The table lists 13 crystals that contain lead with their maximum zone-centre phonon frequency without LO shift, elastic constant C12, elastic constant C33 and elastic constant C44. We calculated these values with MACE-MPA-0, using MACE.

```
crystal      structure  max. phonon at Γ, no LO shift (cm⁻¹)  C12 (GPa)  C33 (GPa)  C44 (GPa)
Hf2SnPb3O9        P3m1                                 739.9       93.9     205.72      54.24
Be3PbO4          P-62c                                 880.1      114.6     246.11      42.75
SrPbO2          P4/mmm                                 225.0       55.4     162.06      36.61
MgSn2PbO6           R3                                 603.8      109.7     133.20      33.66
Si6SnPb          P-42m                                 388.5       47.9      94.05      31.23
ZnPb2S3          P-3m1                                 260.2       63.4      99.88      27.58
InPbO2          P4/mmm                                 111.2       54.9     129.85      24.99
ZnPbSe2           R-3m                                 152.0       55.1      92.00      22.56
CdPbTe2           R-3m                                 104.4       34.0      62.29      18.17
Cd2Pb3Te4Se       R-3m                                 129.7       34.2      63.79      17.92
SnPb4Se2S3      I4/mmm                                 244.6       47.1     104.82      13.44
GaPb2           I4/mmm                                 100.2       31.7      46.27      12.77
LiSiPb        P6_3/mmc                                 264.2       69.3      71.04       4.85
```

In most cases, the crystals with a higher elastic constant C33 also have a higher elastic constant C44. SnPb4Se2S3 and ZnPbSe2 run against this trend. SnPb4Se2S3 has the higher elastic constant C33 (104.82 GPa against 92.00 GPa). Yet its elastic constant C44 is lower (13.44 GPa against 22.56 GPa). The trend likewise fails for InPbO2 and Si6SnPb. With 129.85 GPa against 94.05 GPa, InPbO2 has the higher elastic constant C33. The elastic constant C44 of InPbO2 (24.99 GPa) is still lower than that of Si6SnPb (31.23 GPa). For the 5 crystals that contain oxygen, the elastic constant C44 averages 38.45 GPa. For the others, it averages 18.57 GPa. At 54.24 GPa, Hf2SnPb3O9 shows the highest elastic constant C44 of the set. LiSiPb shows the lowest, with 4.85 GPa.